For each of 12 point defects in crystals that contain tungsten, the table gives the outward shift of the neighbours and density of states near the Fermi level as calculated with PBEsol in the unnamed code.

```
crystal     crystal structure                                                     defect  mean outward shift of neighbours (Å)  DOS within 0.4 eV of the Fermi level (states/eV per atom)
TiNbAl12W2             I4/mmm                         Nb-on-W antisite, cell of 32 atoms                                 0.013                                                      0.273
VWS4                        –                         V vacancy, sheet, cell of 35 atoms                                 0.020                                                      0.471
Ti5Ru4W                P4/mmm                 Ti vacancy (site 1 of 3), cell of 39 atoms                                -0.002                                                      0.596
WMo4C5                   Amm2           W-on-Mo antisite (site 2 of 2), cell of 30 atoms                                -0.003                                                      0.204
NbW2Se3S3                   –          Se vacancy (next to 3 W), sheet, cell of 26 atoms                                -0.053                                                      0.361
Nb2WCN2                  P3m1         Nb vacancy (next to 3 C and 3 N), cell of 23 atoms                                 0.067                                                      0.223
Ta2WMoP4                 Amm2   P vacancy (next to 1 Mo, 4 Ta and 1 W), cell of 23 atoms                                -0.001                                                      0.449
WMoSi4C6                 P3m1                  C vacancy (site 5 of 6), cell of 47 atoms                                -0.155                                                      0.349
Ti3W3Sb2                  R32                        Ti-on-Sb antisite, cell of 32 atoms                                -0.041                                                      0.683
TaW2Si6                  C2/m                                W vacancy, cell of 26 atoms                                -0.066                                                      0.259
Hf4WC5                   R-3m                 Hf vacancy (site 1 of 2), cell of 29 atoms                                 0.062                                                      0.281
W2MoSi6                  C2/m  Si vacancy (next to 2 Mo, 5 Si and 3 W), cell of 26 atoms                                -0.023                                                      0.350
```

At the top of the outward shift of the neighbours range is the Nb vacancy in Nb2WCN2 with 0.067 Å, and at the bottom is the C vacancy in WMoSi4C6 with -0.155 Å. In this table, the density of states near the Fermi level and the outward shift of the neighbours show no clear relation. A pair with almost equal density of states near the Fermi level is the C vacancy in WMoSi4C6 and the Si vacancy in W2MoSi6, at 0.349 states/eV per atom and 0.350 states/eV per atom. Their outward shift of the neighbours differs clearly, at -0.155 Å and -0.023 Å. For the crystals that contain silicon, 3 in all, the mean outward shift of the neighbours comes to -0.081 Å, against 0.007 Å for the remaining ones.